We report here the change in volume per atom, distance to the site's neighbours and substitution energy of 17 point defects in crystals that contain silicon, each calculated with PET-OMat-S in UPET 0.3.1.

```
crystal   crystal structure                      defect  change in volume (%)  mean distance to neighbours (Å)  substitution energy (eV)
Ti2Si3Ge                 C2  Hf-doped, cell of 36 atoms                   1.3                            2.774                     0.344
W2MoSi6                C222  Ta-doped, cell of 36 atoms                   0.6                            2.652                    -0.559
Si5Ge5C2                 Pm  Sb-doped, cell of 48 atoms                   5.3                            2.585                     0.197
Co3Si              P6_3/mmc  Al-doped, cell of 24 atoms                   1.4                            2.502                     0.369
Ti3V2Si3           P6_3/mcm  Mn-doped, cell of 32 atoms                  -1.0                            2.500                     0.263
MnCo2Si             Heusler  Ga-doped, cell of 32 atoms                   0.7                            2.488                     0.646
Si2Ge9Sn               P3m1  Ga-doped, cell of 48 atoms                  -1.2                            2.452                    -0.327
Co3NiSi8              Pm-3m  Ru-doped, cell of 48 atoms                   1.5                            2.411                     0.794
Si7C                  P-4m2   P-doped, cell of 32 atoms                  -0.3                            2.166                     0.505
HfSiC2                 P3m1   P-doped, cell of 32 atoms                   2.9                            2.164                     1.435
Si2Ge3Sn               C222   B-doped, cell of 24 atoms                  -3.6                            2.160                     0.844
Si3Ge4Sn               Amm2   C-doped, cell of 32 atoms                  -4.2                            2.103                     0.863
SiC               rock salt   B-doped, cell of 54 atoms                   0.8                            2.066                     1.080
Si3SnC4               P-43m   B-doped, cell of 32 atoms                   1.3                            2.022                     1.239
Si2GeN4                  Pm  Al-doped, cell of 42 atoms                   1.0                            1.862                     0.438
SiO2                 P6_322  Ge-doped, cell of 36 atoms                   0.8                            1.742                     3.755
Zn2SiO4               I-42d   B-doped, cell of 42 atoms                  -4.0                            1.531                     0.618
```

At 3.755 eV, the substitution energy of Ge-doped SiO2 is the highest in the table. That of Ta-doped W2MoSi6, -0.559 eV, is the lowest. There is a clear tendency for the substitution energy to be lower in crystals whose distance to the site's neighbours is larger. One departure from this trend involves P-doped HfSiC2 and B-doped Zn2SiO4: although the distance to the site's neighbours of P-doped HfSiC2 is larger (2.164 Å versus 1.531 Å), its substitution energy, 1.435 eV, is higher than that of B-doped Zn2SiO4, 0.618 eV. The defects are neutral, and their energies refer to atoms exchanged with the pure elements.